Calculated densities of states near the Fermi level of crystals that contain sodium

GPAW calculations with PBE gave the densities of states near the Fermi level of the 13 crystals that contain sodium tabulated below. Before these calculations, each structure was relaxed with PBEsol. Unlike the other columns, the mean atomic mass comes from the formula alone.

\begin{tabular}{lrrr}
\hline
crystal & structure & DOS within 0.2 eV of the Fermi level (states/eV per atom) & mean atomic mass (u) \\
\hline
NaLaSi4 & Pmmm & 0.527 & 45.7 \\
NaAg2 & cubic Laves & 0.270 & 79.6 \\
Na4SrCS & P-6m2 & 0.183 & 32.0 \\
KNa3Al2In2 & P-4m2 & 0.192 & 49.0 \\
Na6ZnSn2 & C2/m & 0.111 & 49.0 \\
NaScAl4 & Pm & 0.489 & 29.3 \\
Na6CS & R-3m & 0.148 & 22.8 \\
NaHfAl4 & Pm & 0.499 & 51.6 \\
NaFeAs & P4/nmm & 0.506 & 51.3 \\
Na2Mn2CS & P4mm & 0.620 & 33.3 \\
Na6CS & P-6m2 & 0.223 & 22.8 \\
NaLaTa2O6 & P4/mmm & 0.272 & 62.0 \\
NaYBi6 & P4/mmm & 0.472 & 170.7 \\
\hline
\end{tabular}

The density of states near the Fermi level ranges from 0.111 states/eV per atom for Na6ZnSn2 to 0.620 states/eV per atom for Na2Mn2CS. The density of states near the Fermi level and the mean atomic mass show no clear relation in this table.